### Progress table: density of states near the Fermi level and substitution energy of point defects in crystals that contain sulfur

Below are the density of states near the Fermi level and substitution energy for 14 point defects in crystals that contain sulfur. I obtained every value from r2SCAN+D3(BJ) calculations run in the unnamed plane-wave code.

| crystal | crystal structure | defect | DOS within 0.4 eV of the Fermi level (states/eV per atom) | substitution energy (eV) |
|---|---|---|---|---|
| TaPt3Se4S4 | P3m1 | I-doped, cell of 36 atoms | 0.200 | 0.57 |
| Pt4Te7S | P3m1 | Se-doped, cell of 36 atoms | 0.353 | 0.12 |
| NbWSeS3 | Cm | Br-doped, cell of 24 atoms | 0.364 | −0.51 |
| PtTeS | P-3m1 | Bi-doped, cell of 24 atoms | 0.402 | 0.18 |
| ReW3SeS7 | P3m1 | Te-doped, cell of 36 atoms | 0.213 | 1.61 |
| Nb2Sn2SeS7 | P3m1 | Ga-doped, cell of 36 atoms | 0.263 | 1.92 |
| Sn2TeSeS2 | Cm | Br-doped, cell of 24 atoms | 0.222 | −0.30 |
| Cd4TeS3 | R-3m | In-doped, cell of 32 atoms | 0.102 | 0.05 |
| Ta2W2TeS7 | P3m1 | Bi-doped, cell of 36 atoms | 0.296 | 2.48 |
| TaMo3Se2S6 | Pm | Br-doped, cell of 24 atoms | 0.146 | 0.00 |
| Ta2Se3S | P3m1 | Br-doped, cell of 24 atoms | 0.508 | −0.62 |
| TaS2 | R-3m | Nb-doped, cell of 24 atoms | 0.447 | 0.00 |
| Hf2TeSeS2 | P3m1 | Lu-doped, cell of 24 atoms | 0.196 | −0.29 |
| NbSnSeS3 | Cm | N-doped, cell of 36 atoms | 0.218 | 1.34 |

The values of density of states near the Fermi level do not follow the substitution energy in any obvious way. Among these results, In-doped Cd4TeS3 has the lowest density of states near the Fermi level (0.102 states/eV per atom) and Br-doped Ta2Se3S the highest density of states near the Fermi level (0.508 states/eV per atom). The defects are neutral, and their energies are for atoms exchanged with the pure elements.